## Table of crystals that contain scandium with their computed band gap, formation energy and effective hole mass

For 8 crystals that contain scandium we calculated the band gap, formation energy and effective hole mass with PBEsol in SIESTA, and the table collects the results. Unlike the other columns, the mean atomic mass is fixed by the formula alone.

| crystal | structure | band gap (eV) | mean atomic mass (u) | formation energy (eV/atom) | hole mass (mₑ) |
|---|---|---|---|---|---|
| Ca2ScBiO6 | R-3 | 1.86 | 43 | -2.62 | 1.5 |
| Ba3Sc2O6 | I4/mmm | 2.00 | 54 | -3.28 | 1.3 |
| ScTa2AgO7 | P4/mmm | 1.47 | 57 | -2.41 | 1.1 |
| LaScAl2O6 | Fm-3m | 1.80 | 33 | -3.35 | 0.7 |
| ScAl2InN4 | P3m1 | 1.77 | 34 | -1.26 | 0.7 |
| Sc5InN6 | C2/m | 0.58 | 35 | -1.97 | 0.5 |
| ScSbSe3 | R3m | 0.65 | 81 | -0.52 | 0.4 |
| Lu2ScGaS6 | P-6m2 | 0.57 | 66 | -1.61 | 0.3 |

- If you scan the effective hole mass column, the top value belongs to Ca2ScBiO6 with 1.5 mₑ and the bottom value to Lu2ScGaS6 with 0.3 mₑ.
- As a rough pattern, crystals with a larger band gap also tend to have a larger effective hole mass, though not every pair follows it.
- LaScAl2O6 and ScTa2AgO7 go against the trend. LaScAl2O6 has the larger band gap of the two (1.80 eV versus 1.47 eV), but its effective hole mass of 0.7 mₑ is smaller than the 1.1 mₑ we get for ScTa2AgO7.
- For the 4 crystals that contain oxygen, the effective hole mass averages 1.1 mₑ, compared with 0.5 mₑ for the remaining ones.